### Data set on films with (10-10) faces: mean nearest-neighbour distance and surface energy

For 15 films with (10-10) faces, the mean nearest-neighbour distance and surface energy were computed with MACE-MPA-0 using MACE, and the results are collected in the following table.

```
crystal	crystal structure	film	mean nearest-neighbour distance (Å)	surface energy (J/m²)
WP(10-10)	wurtzite	7.8 Å	2.37	0.171
MgTe(10-10)	wurtzite	7.9 Å	2.75	0.275
CoPd(10-10)	R-3m	5.4 Å	2.49	1.671
Ru(10-10)	hcp	18.6 Å	2.65	2.875
ZrVC2(10-10)	R-3m	5.4 Å	2.01	2.835
ZnTe(10-10)	P6_422	6.2 Å	2.62	0.246
CuAu5Sn6(10-10)	P-3m1	7.6 Å	2.76	0.494
TaCrC2(10-10)	R-3m	5.3 Å	1.95	2.618
GaN(10-10)	wurtzite	8.4 Å	1.89	1.486
YMgTl(10-10)	P-62m	6.5 Å	2.98	0.996
MgZn5O6(10-10)	P31m	4.9 Å	1.92	0.961
WMo2(10-10)	CdI2 type	7.6 Å	2.62	3.124
NiAs(10-10)	NiAs type	12.5 Å	2.42	0.792
Sc2In(10-10)	P6_3/mmc	12.9 Å	2.98	1.251
CoRh(10-10)	NiAs type	6.8 Å	2.52	1.954
```

No tendency linking the surface energy to the mean nearest-neighbour distance could be identified from these data. Ru(10-10) and ZrVC2(10-10) have nearly the same surface energy (2.875 J/m² and 2.835 J/m²) but clearly different mean nearest-neighbour distances (2.65 Å and 2.01 Å).